## Table of density, maximum zone-centre phonon frequency without LO shift, volume per atom and bulk modulus for crystals that contain potassium

Calculations with CHGNet 0.3.0 in the chgnet package gave the density, maximum zone-centre phonon frequency without LO shift, volume per atom and bulk modulus of 6 crystals that contain potassium shown in the table. Some of these crystals exist only on paper. Calculations of this kind cannot show which of them can be made.

| crystal | density (g/cm³) | max. phonon at Γ, no LO shift (cm⁻¹) | volume per atom (Å³) | bulk modulus (GPa) |
|---|---|---|---|---|
| KScSn2O6 (P4/mmm) | 5.241 | 816.7 | 13.226 | 162.20 |
| K2La2V3O10 (I4/mmm) | 4.903 | 811.5 | 13.324 | 70.08 |
| KLaSn2O6 (P4/mmm) | 6.107 | 653.7 | 13.905 | 142.66 |
| KZr2BiO6 (P4/mmm) | 6.026 | 715.1 | 14.509 | 152.78 |
| K4HfCO6 (Imm2) | 3.353 | 1353.0 | 18.280 | 34.94 |
| K4ZrCO6 (Imm2) | 2.651 | 1366.8 | 18.564 | 33.24 |

Among the crystals listed, maximum zone-centre phonon frequency without LO shift is highest for K4ZrCO6 and lowest for KLaSn2O6, with 1366.8 cm⁻¹ and 653.7 cm⁻¹ respectively. The data show a general tendency for maximum zone-centre phonon frequency without LO shift to fall as density rises. KScSn2O6 and K2La2V3O10 do not follow this tendency. The density of KScSn2O6 is higher (5.241 g/cm³ vs. 4.903 g/cm³), yet its maximum zone-centre phonon frequency without LO shift is higher than that of K2La2V3O10 (816.7 cm⁻¹ vs. 811.5 cm⁻¹).